The table lists the lattice parameter c and mean nearest-neighbour distance of 10 crystals with the hcp structure. All values were calculated with CHGNet 0.3.0 in the chgnet package.

| crystal | c (Å) | mean nearest-neighbour distance (Å) |
|---|---|---|
| Y | 5.8674 | 3.5951 |
| Tl | 5.7607 | 3.5370 |
| Sc | 5.3019 | 3.2566 |
| Hf | 5.1628 | 3.1622 |
| Cd | 5.5231 | 3.0763 |
| Ti | 4.6866 | 2.8905 |
| Pt | 4.5744 | 2.8065 |
| Pd | 4.5372 | 2.7857 |
| Ir | 4.3964 | 2.7172 |
| Fe | 3.9200 | 2.4168 |

At the top of the range in mean nearest-neighbour distance stands Y, with 3.5951 Å. At the bottom stands Fe, with 2.4168 Å. When the crystals are compared, a larger mean nearest-neighbour distance is usually matched by a larger lattice parameter c. Sc is an exception. Its mean nearest-neighbour distance is larger than that of Cd (3.2566 Å against 3.0763 Å). Yet its lattice parameter c, 5.3019 Å, is smaller than that of Cd, 5.5231 Å.